Longitudinal speed of sound, minimum optical phonon frequency, maximum zone-centre phonon frequency without LO shift and Poisson's ratio of crystals that contain niobium: calculated values

The table lists the calculated longitudinal speed of sound, minimum optical phonon frequency, maximum zone-centre phonon frequency without LO shift and Poisson's ratio of 9 crystals that contain niobium. All values were obtained with PBE in Quantum ESPRESSO 7.5.

```
crystal,longitudinal speed of sound (km/s),min. optical phonon at Γ (cm⁻¹),"max. phonon at Γ, no LO shift (cm⁻¹)",Poisson's ratio
NbRh3 (Cu3Au type),6.319,142.5,210,0.2550
NbFeSb (half-Heusler),5.646,201.1,258,0.2923
TaNbAl2Fe4 (R-3m),6.594,137.6,333,0.2422
NbP (I4_1md),7.166,179.7,380,0.2637
TaNbN2 (Imm2),7.528,189.4,580,0.2009
KNbO3 (R3m),5.628,172.5,585,0.3615
Ba2NbAlO6 (P4/mmm),6.813,-85.0,649,0.2308
Li2NbBiO6 (R-3),6.062,117.0,724,0.2393
Cs3NbO8 (I-42m),2.941,32.1,878,0.3233
```

Across the table, the longitudinal speed of sound mostly decreases as the Poisson's ratio increases. Compared with Li2NbBiO6, NbP has a higher Poisson's ratio (0.2637 against 0.2393) but a longitudinal speed of sound that is higher (7.166 km/s against 6.062 km/s). This pair runs against the tendency. The Poisson's ratio is highest for KNbO3, at 0.3615, and lowest for TaNbN2, at 0.2009.

In the table of phonon frequencies, a negative value stands for an imaginary mode. Such a mode shows that the structure is unstable as given. These results do not establish that all listed crystals can be made, and some of them are known only on paper.